## Mean nearest-neighbour distance and Fermi velocity in crystals of the CsCl type

Here we collect the mean nearest-neighbour distance and Fermi velocity of 15 crystals of the CsCl type. The values come from calculations with PBEsol, run in VASP. The mean atomic mass is set by the formula of each crystal. The calculations do not affect it.

| crystal | mean nearest-neighbour distance (Å) | mean atomic mass (u) | mean Fermi velocity (×10⁵ m/s) |
|---|---|---|---|
| NaZn | 3.0647 | 44.18 | 9.73 |
| CdO | 2.5036 | 64.20 | 1.54 |
| GaCu | 2.5944 | 66.63 | 10.48 |
| LiLa | 3.3001 | 72.92 | 3.62 |
| YNb | 3.0719 | 90.91 | 3.67 |
| AgSn | 3.0228 | 113.29 | 12.12 |
| TiW | 2.7195 | 115.85 | 4.61 |
| TiRe | 2.6691 | 117.04 | 6.26 |
| TiAu | 2.7901 | 122.42 | 2.73 |
| HfRh | 2.7932 | 140.70 | 5.70 |
| ZrAu | 2.9297 | 144.10 | 3.70 |
| AuMo | 2.7637 | 146.46 | 3.48 |
| AgHg | 2.9036 | 154.23 | 12.93 |
| RhPb | 2.8772 | 155.06 | 3.45 |
| HfAu | 2.9034 | 187.73 | 3.89 |

The mean nearest-neighbour distance ranges from 2.5036 Å for CdO to 3.3001 Å for LiLa. Knowing the Fermi velocity of a crystal here says little about its mean nearest-neighbour distance. The series TiAu 2.7901 Å, ZrAu 2.9297 Å, HfAu 2.9034 Å changes one element down a group. Its mean nearest-neighbour distance follows no single direction.